This table covers 6 films that contain lithium. Its columns hold the band gap, ionisation energy and electron affinity, which we obtain from HSE06@PBE calculations in GPAW 26.7.0. All structures here are relaxed beforehand with LDA.

| crystal | crystal structure | film | band gap (eV) | ionisation energy (eV) | electron affinity (eV) |
|---|---|---|---|---|---|
| KLiNb2O6(0001) | – | 9 Å, K at the surface | 4.080 | 4.5 | 0.43 |
| LiBSe2(11-20) | P3m1 | 5.3 Å | 2.051 | 5.7 | 3.62 |
| LiSbSe2(010) | Cm | 5.6 Å | 0.536 | 4.8 | 4.22 |
| Li2NbBiO6(11-20) | R-3 | 5.1 Å | 2.807 | 8.0 | 5.14 |
| Li2LuCl5(100) | I4/m | 4.0 Å | 3.596 | 7.7 | 4.13 |
| Li3Sb(11-20) | P6_3/mmc | 6.8 Å | 1.380 | 4.5 | 3.14 |

The ionisation energy and the electron affinity mostly go up together in this table. Compare LiBSe2(11-20) and LiSbSe2(010). The ionisation energy of LiBSe2(11-20) is higher, 5.7 eV against 4.8 eV, but its electron affinity is smaller: 3.62 eV against 4.22 eV. We find the largest electron affinity for Li2NbBiO6(11-20), at 5.14 eV, and the smallest electron affinity for KLiNb2O6(0001), at 0.43 eV.